This table covers 8 crystals of space group P-31m. For each crystal it gives the elastic constant C11 and lattice parameter c. The values come from calculations with PBEsol in VASP.

```
crystal  C11 (GPa)  c (Å)
SrPd2O6        179   5.33
SrNi2O6        184   5.42
SrPt2O6        198   5.25
PbSb2O6        227   5.37
CaTa2O6        270   4.95
V6PN2          335   4.56
Ta6CN2         477   4.91
NiP2O6         526   4.36
```

The elastic constant C11 ranges from 179 GPa for SrPd2O6 to 526 GPa for NiP2O6. As a rule, a larger lattice parameter c goes with a lower elastic constant C11 in this table. Not every pair follows the trend. For SrNi2O6, the lattice parameter c is 5.42 Å and the elastic constant C11 is 184 GPa. For SrPd2O6, they are 5.33 Å and 179 GPa. So SrNi2O6 has the larger lattice parameter c but the higher elastic constant C11. Compare CaTa2O6 with Ta6CN2. The lattice parameter c is almost equal, 4.95 Å against 4.91 Å. The elastic constant C11 is not, 270 GPa against 477 GPa.